Below are the minimum optical phonon frequency and shear modulus of 12 crystals of space group Cm. All values were calculated with MACE-MPA-0 using MACE.

| crystal | min. optical phonon at Γ (cm⁻¹) | shear modulus (GPa) |
|---|---|---|
| NbMo2Si5Ge | 162 | 147.3 |
| TaMo2Si5Ge | 144 | 151.4 |
| AlGaInN3 | 129 | 85.5 |
| Al2Ga2PN3 | 127 | 63.7 |
| In2SiGeO7 | 96 | 51.9 |
| NiPtRu2 | 96 | 128.3 |
| AlGa5P4N2 | 83 | 38.1 |
| LaY3Si6N8O6 | 79 | 89.8 |
| Rb6AlGaO6 | 37 | 11.7 |
| ZnCdHg2S4 | 25 | 17.6 |
| Ge7SnPb4 | 24 | 13.3 |
| Zn4Hg4Se3S5 | 23 | 19.3 |

On the whole, the minimum optical phonon frequency follows the shear modulus upward, although some crystals may not fit the trend. Compare Zn4Hg4Se3S5 with Rb6AlGaO6. The shear modulus is higher for Zn4Hg4Se3S5 (19.3 GPa against 11.7 GPa), but the minimum optical phonon frequency of Zn4Hg4Se3S5 is lower (23 cm⁻¹ against 37 cm⁻¹).

A further exception is LaY3Si6N8O6 compared with In2SiGeO7. Although the shear modulus of LaY3Si6N8O6 is higher (89.8 GPa versus 51.9 GPa), its minimum optical phonon frequency is lower (79 cm⁻¹ versus 96 cm⁻¹). At the top end of the minimum optical phonon frequency column is NbMo2Si5Ge (162 cm⁻¹), and at the bottom end is Zn4Hg4Se3S5 (23 cm⁻¹). The mean minimum optical phonon frequency is 120 cm⁻¹ among the 4 crystals that contain silicon and 68 cm⁻¹ among those that don't.